For 11 crystals that contain indium I ran optB88-vdW calculations in Quantum ESPRESSO 7.5. The table gives the resulting band gaps. The geometries come from an earlier PBEsol relaxation. The mean atomic mass is not computed. I derived it from the formula.

| crystal | structure | mean atomic mass (u) | band gap (eV) |
|---|---|---|---|
| Al3InN4 | Pm | 31.5 | 2.234 |
| ScAl2In2N5 | R3m | 39.9 | 1.262 |
| Sc2InN3 | P-3m1 | 41.1 | 1.072 |
| AlGaIn5BP8 | Pm | 58.1 | 0.485 |
| AlIn5B2P8 | Pm | 54.4 | 0.225 |
| InTlS2 | P6_3/mmc | 95.8 | 0.210 |
| In2PdSn2 | I4mm | 114.7 | 0.000 |
| In2AgSn2 | Fmm2 | 115.0 | 0.000 |
| Ti12In2TlSn | P-6m2 | 70.4 | 0.000 |
| In2AuSn2 | I4mm | 132.8 | 0.000 |
| GaIn3As4 | Pmm2 | 89.2 | 0.000 |

- 3 crystals contain nitrogen. Their band gap averages 1.523 eV, against 0.115 eV for the remaining ones.
- Crystals with a larger band gap mostly have a lower mean atomic mass.
- InTlS2 and Ti12In2TlSn go against this. InTlS2 has the larger band gap (0.210 eV against 0.000 eV), yet its mean atomic mass is higher: 95.8 u against 70.4 u.